The values of volume per atom and density in this table are calculated, not measured. They come from PBEsol+D3(BJ)+ATM runs in GPAW for 9 crystals that contain titanium. Unlike the other columns, the mean atomic mass follows directly from the formula.

\begin{tabular}{lrrrr}
\hline
crystal & structure & volume per atom (Å³) & density (g/cm³) & mean atomic mass (u) \\
\hline
TiO & WC type & 9.27 & 5.72 & 31.93 \\
Ti2O & CdI2 type & 11.65 & 5.31 & 37.24 \\
TiAl & CsCl type & 15.20 & 4.09 & 37.42 \\
Ti3Si & Fm-3m & 14.44 & 4.94 & 42.92 \\
TiCo & CsCl type & 12.32 & 7.20 & 53.40 \\
Ti3Sn & Fm-3m & 16.58 & 6.57 & 65.58 \\
TiAu & P4/nmm & 16.07 & 12.65 & 122.42 \\
TiAu & CsCl type & 16.27 & 12.49 & 122.42 \\
TiPt3 & Cu3Au type & 14.50 & 18.13 & 158.28 \\
\hline
\end{tabular}

The largest volume per atom here is 16.58 Å³, for Ti3Sn. The smallest is 9.27 Å³, for TiO. Crystals with a larger volume per atom mostly have a higher mean atomic mass as well. The tendency has exceptions.

Compare Ti3Sn with TiPt3. The volume per atom of Ti3Sn is larger, at 16.58 Å³ versus 14.50 Å³. Its mean atomic mass, at 65.58 u versus 158.28 u, is lower all the same. TiAl and TiCo form a further exception. TiAl has the larger volume per atom, 15.20 Å³ against 12.32 Å³, yet its mean atomic mass is lower, 37.42 u against 53.40 u. The volume per atom hardly separates Ti3Si (14.44 Å³) from TiPt3 (14.50 Å³). The mean atomic mass does, with 42.92 u against 158.28 u.